**Crystals of three elements and their calculated band gaps**

For this numerical experiment the band gaps of 10 crystals of three elements were calculated with PBE, using FLEUR, and the results are collected in the following table. Before these calculations, the crystal structures had been relaxed with PBEsol. The mean atomic mass is included for comparison. It follows from the formula and is not an outcome of the calculations.

```
crystal                    mean atomic mass (u)  band gap (eV)
Mg3TeSe2 (P-3m1)                          59.74          0.498
Ta3NbC4 (Cmmm)                            85.47          0.000
NaAgO (I4/mmm)                            48.95          1.348
AlIn2P3 (I-4m2)                           58.26          1.359
CaNbO3 (cubic perovskite)                 36.20          0.000
Pb3Se2S (I4/mmm)                         135.27          0.240
Ga2InN3 (Imm2)                            49.38          0.747
ZrTi3Si4 (Pmmm)                           43.40          0.000
Ti7C2N5 (C2/m)                            30.65          0.000
CoNiSn (P3m1)                             78.78          0.000
```

Although the mean atomic mass is almost identical for NaAgO (48.95 u) and Ga2InN3 (49.38 u), their band gap differs markedly, at 1.348 eV against 0.747 eV. In the present set, the band gap varies without any clear dependence on the mean atomic mass.